We calculated mean nearest-neighbour distance and surface energy for 12 films with (010) faces. The method was PET-MAD-S 1.6+D3(BJ), and the program was UPET.

```
crystal          crystal structure    film  mean nearest-neighbour distance (Å)  surface energy (J/m²)
Al2In2As3P(010)                 Cm   4.1 Å                                 2.41                    0.7
Y2ScAlN4(010)                 C2/m   8.1 Å                                 2.09                    2.6
GaAlAs2(010)                    Cm  10.0 Å                                 2.43                    0.8
Si2GeN4(010)                P2_1/m   5.9 Å                                 1.68                    2.9
Sb2Te2Se(010)                   Cm   8.4 Å                                 2.70                    0.4
Sc4AlInN6(010)                Cmmm   6.7 Å                                 2.12                    1.5
Zn3TeSeS(010)                   Cm   4.1 Å                                 2.33                    0.5
LaNbO4(010)                   C2/c   5.7 Å                                 1.93                    1.2
SiGeO4(010)                   Cmmm   9.2 Å                                 1.79                    1.6
AlGaSe3(010)                    Cm   5.7 Å                                 2.36                    0.3
ZnGeN2(010)                 Pna2_1  13.0 Å                                 1.86                    2.1
ZnSnAsP(010)                    Cc   4.1 Å                                 2.39                    0.8
```

As a tendency, a larger mean nearest-neighbour distance goes with a lower surface energy. GaAlAs2(010) and AlGaSe3(010) go against the tendency. The mean nearest-neighbour distance is larger for GaAlAs2(010), at 2.43 Å against 2.36 Å. Its surface energy is still higher, at 0.8 J/m² against 0.3 J/m².

The highest surface energy belongs to Si2GeN4(010). The lowest belongs to AlGaSe3(010). Consider Y2ScAlN4(010) and Sc4AlInN6(010). Their mean nearest-neighbour distance is almost equal, at 2.09 Å and 2.12 Å. Their surface energy is not, at 2.6 J/m² and 1.5 J/m².